**Calculated Poisson's ratio, Debye temperature and elastic constant C44 of crystals of three elements**

For 15 crystals of three elements, the Poisson's ratio, Debye temperature and elastic constant C44 were calculated with PET-OMat-S, using UPET. The results are collected in the following table.

```json
[
  {"crystal": "Zn3Al5Au4", "structure": "P-42m", "Poisson's ratio": 0.4554, "elastic Debye temperature (K)": 125.49, "C44 (GPa)": 5.72},
  {"crystal": "BaCu2S2", "structure": "I4/mmm", "Poisson's ratio": 0.2994, "elastic Debye temperature (K)": 295.49, "C44 (GPa)": 30.22},
  {"crystal": "Al2NiCu", "structure": "Heusler", "Poisson's ratio": 0.3232, "elastic Debye temperature (K)": 445.72, "C44 (GPa)": 102.03},
  {"crystal": "Mn6AlSn", "structure": "P-6m2", "Poisson's ratio": 0.2490, "elastic Debye temperature (K)": 382.01, "C44 (GPa)": 51.84},
  {"crystal": "LaCo2Si", "structure": "R-3m", "Poisson's ratio": 0.3230, "elastic Debye temperature (K)": 279.66, "C44 (GPa)": 16.68},
  {"crystal": "SrRhAs", "structure": "P6_3/mmc", "Poisson's ratio": 0.3305, "elastic Debye temperature (K)": 236.36, "C44 (GPa)": 24.43},
  {"crystal": "Ta4VC5", "structure": "R-3m", "Poisson's ratio": 0.2517, "elastic Debye temperature (K)": 565.02, "C44 (GPa)": 213.93},
  {"crystal": "Fe3PdIr3", "structure": "R3", "Poisson's ratio": 0.2956, "elastic Debye temperature (K)": 343.97, "C44 (GPa)": 78.48},
  {"crystal": "HfTiB2", "structure": "P4/mmm", "Poisson's ratio": 0.3701, "elastic Debye temperature (K)": 360.86, "C44 (GPa)": 19.48},
  {"crystal": "TiAl5Rh", "structure": "P4/mmm", "Poisson's ratio": 0.2626, "elastic Debye temperature (K)": 518.86, "C44 (GPa)": 70.17},
  {"crystal": "Ge4SnC", "structure": "P3m1", "Poisson's ratio": 0.3027, "elastic Debye temperature (K)": 267.33, "C44 (GPa)": 28.85},
  {"crystal": "LiCo3C", "structure": "Pm-3m", "Poisson's ratio": 0.2868, "elastic Debye temperature (K)": 554.45, "C44 (GPa)": 58.20},
  {"crystal": "AlInAs2", "structure": "P4/mmm", "Poisson's ratio": 0.3169, "elastic Debye temperature (K)": 272.58, "C44 (GPa)": 19.17},
  {"crystal": "LiCu4S4", "structure": "P-3m1", "Poisson's ratio": 0.3608, "elastic Debye temperature (K)": 251.35, "C44 (GPa)": 6.64},
  {"crystal": "LiTiS2", "structure": "R-3m", "Poisson's ratio": 0.2378, "elastic Debye temperature (K)": 471.65, "C44 (GPa)": 33.43}
]
```

Where the Debye temperature was higher, the Poisson's ratio was mostly lower. One exception was HfTiB2: its Debye temperature was higher than that of Ge4SnC (360.86 K against 267.33 K), yet its Poisson's ratio, 0.3701, was higher than the 0.3027 of Ge4SnC. The values of the Poisson's ratio spanned the range between LiTiS2, with 0.2378, and Zn3Al5Au4, with 0.4554.